The elastic constant C44, shear modulus and mean nearest-neighbour distance of crystals with the cubic Laves structure

Using SevenNet 0.13.0 at the SevenNet-l3i5 level, we have calculated the elastic constant C44, shear modulus and mean nearest-neighbour distance of 8 crystals with the cubic Laves structure, and the table below sets them side by side. The mean atomic mass listed in the table follows from the formula of each crystal and does not depend on the calculations.

```
crystal  C44 (GPa)  shear modulus (GPa)  mean atomic mass (u)  mean nearest-neighbour distance (Å)
NbZn2         51.2                56.35                    75                                 2.67
LuAl2         40.1                37.26                    76                                 2.90
HfNb2          2.7                 5.31                   121                                 2.92
CaAl2         23.7                24.60                    31                                 3.00
Li2Lu         16.7                13.21                    63                                 3.03
SrAl2         20.2                21.73                    47                                 3.10
BaAl2         17.4                17.82                    64                                 3.20
Li2La          2.1                 3.39                    51                                 3.20
```

The elastic constant C44 is highest for NbZn2, where it reaches 51.2 GPa, and lowest for Li2La, where it comes to 2.1 GPa. Ranking the crystals by their shear modulus gives precisely the same sequence as ranking them by their elastic constant C44. Along CaAl2 23.7 GPa, SrAl2 20.2 GPa, BaAl2 17.4 GPa, where only one element changes and it descends its group, the elastic constant C44 decreases at every step.